## Calculated electron affinity, band gap and ionisation energy of films with (11-20) faces

The table lists 17 films with (11-20) faces with their electron affinity, band gap and ionisation energy. We calculate all values with r2SCAN in VASP. The geometries are those relaxed with LDA, not with the method used for the values.

| crystal | crystal structure | film | electron affinity (eV) | band gap (eV) | ionisation energy (eV) |
|---|---|---|---|---|---|
| YScAlN3(11-20) | P3m1 | 9.5 Å | 1.90 | 1.29 | 3.19 |
| Y2Ga5In3N10(11-20) | – | 8 Å, Y at the surface | 2.13 | 1.62 | 3.74 |
| NaLuS2(11-20) | R-3m | 7.6 Å | 2.34 | 2.98 | 5.32 |
| NaSnP(11-20) | P6_3mc | 7.7 Å | 2.51 | 1.31 | 3.82 |
| Mg2SeS(11-20) | R3m | 18.2 Å | 2.91 | 3.61 | 6.52 |
| LiNbO3(11-20) | R3c | 5.1 Å | 2.94 | 3.97 | 6.91 |
| SrAgAs(11-20) | P6_3/mmc | 8.9 Å | 3.14 | 0.56 | 3.70 |
| MgZn3CdS5(11-20) | R3m | 3.8 Å | 3.22 | 3.06 | 6.28 |
| MgZnSe2(11-20) | R3m | 8.1 Å | 3.25 | 2.96 | 6.22 |
| Al2AsP(11-20) | P3m1 | 3.9 Å | 3.65 | 2.43 | 6.08 |
| ZnCdPF(11-20) | P-6m2 | 8.1 Å | 3.81 | 1.51 | 5.32 |
| TiClF(11-20) | P6_3/mmc | 8.1 Å | 3.82 | 0.45 | 4.28 |
| AlGaSbAs(11-20) | P3m1 | 8.3 Å | 3.95 | 1.30 | 5.24 |
| Hg2TeSe(11-20) | P3m1 | 6.6 Å | 4.06 | 1.37 | 5.44 |
| Ga2In2As3P(11-20) | R3m | 10.2 Å | 4.11 | 1.06 | 5.16 |
| AlInAsP(11-20) | R3m | 10.1 Å | 4.28 | 1.13 | 5.41 |
| GaInN2(11-20) | – | 8 Å, In at the surface | 4.37 | 1.12 | 5.50 |

As a rule, a higher ionisation energy comes with a larger band gap. The rule is a tendency, not a law. An exception is GaInN2(11-20) against Y2Ga5In3N10(11-20): GaInN2(11-20) has the higher ionisation energy of the two (5.50 eV against 3.74 eV), yet its band gap of 1.12 eV is smaller than that of Y2Ga5In3N10(11-20) (1.62 eV). Group the crystals. Those that contain magnesium (3 of them) average 6.34 eV in ionisation energy. The remaining ones average 4.94 eV. NaLuS2(11-20) and AlInAsP(11-20) match closely in ionisation energy, at 5.32 eV and 5.41 eV. In band gap they differ clearly, with 2.98 eV and 1.13 eV.